**Copper-doped crystals: maximum atomic spin moment and maximum gap near the Fermi level**

The table lists the calculated maximum atomic spin moment and maximum gap near the Fermi level of 12 copper-doped crystals, obtained with PBEsol in VASP.

| crystal | crystal structure | defect | max. spin moment of an atom (μB) | max. gap near the Fermi level (eV) |
|---|---|---|---|---|
| MgZn5O6 | P3m1 | Cu-doped, cell of 36 atoms | 0.6 | 0.22 |
| MgZnCdO3 | P2_1/m | Cu-doped, cell of 24 atoms | 0.5 | 0.49 |
| CaZnO2 | P3m1 | Cu-doped, cell of 48 atoms | 0.6 | 0.84 |
| MgZnO2 | Cm | Cu-doped, −1.5% biaxial strain in the (10-10) plane, cell of 36 atoms | 0.6 | 0.89 |
| ZnGeO3 | R-3 | Cu-doped, cell of 40 atoms | 0.6 | 1.20 |
| ZnGa2O4 | spinel | Cu-doped, cell of 28 atoms | 0.6 | 1.45 |
| TiO2 | I4_1/amd | Cu-doped, cell of 54 atoms | 0.4 | 1.49 |
| MgZnSiO4 | Imma | Cu-doped, cell of 28 atoms | 0.6 | 2.07 |
| Hf3TiO8 | P-43m | Cu-doped, cell of 48 atoms | 1.0 | 2.85 |
| Cs2MgZnF6 | Fm-3m | Cu-doped, cell of 40 atoms | 0.7 | 3.48 |
| Al2O3 | R-3c | Cu-doped, cell of 40 atoms | 0.9 | 4.49 |
| BeF2 | P6_222 | Cu-doped, cell of 27 atoms | 0.7 | 4.60 |

- Crystals with a larger maximum gap near the Fermi level generally have a larger maximum atomic spin moment.
- Although the maximum gap near the Fermi level of Cu-doped TiO2 is larger than that of Cu-doped MgZn5O6 (1.49 eV against 0.22 eV), its maximum atomic spin moment is smaller (0.4 μB against 0.6 μB).
- The tendency likewise fails for Cu-doped BeF2 and Cu-doped Hf3TiO8, since Cu-doped BeF2 combines the larger maximum gap near the Fermi level, 4.60 eV against 2.85 eV, with a smaller maximum atomic spin moment, 0.7 μB against 1.0 μB.
- The largest maximum gap near the Fermi level, 4.60 eV, belongs to Cu-doped BeF2, the smallest, 0.22 eV, to Cu-doped MgZn5O6.